### C-axis Drude plasma energy and density of states near the Fermi level of crystals of space group P-6m2

We calculated c-axis Drude plasma energy and density of states near the Fermi level for 6 crystals of space group P-6m2 with PBEsol, using VASP 6.6.1. The table gives the results.

| crystal | c-axis Drude plasma energy (eV) | DOS within 0.2 eV of the Fermi level (states/eV per atom) |
|---|---|---|
| IrMo3 | 5.213 | 0.944 |
| In3Ag | 8.645 | 0.388 |
| AlNi3 | 4.324 | 1.259 |
| Rh3Mo | 4.479 | 1.135 |
| Pt3Ir | 6.182 | 1.762 |
| Ru5Mo | 6.670 | 0.920 |

The c-axis Drude plasma energy ranges from 4.324 eV for AlNi3 to 8.645 eV for In3Ag. Where the c-axis Drude plasma energy is higher, the density of states near the Fermi level is mostly lower. One exception is Pt3Ir compared with Rh3Mo: its c-axis Drude plasma energy is higher (6.182 eV against 4.479 eV), but its density of states near the Fermi level is higher (1.762 states/eV per atom against 1.135 states/eV per atom).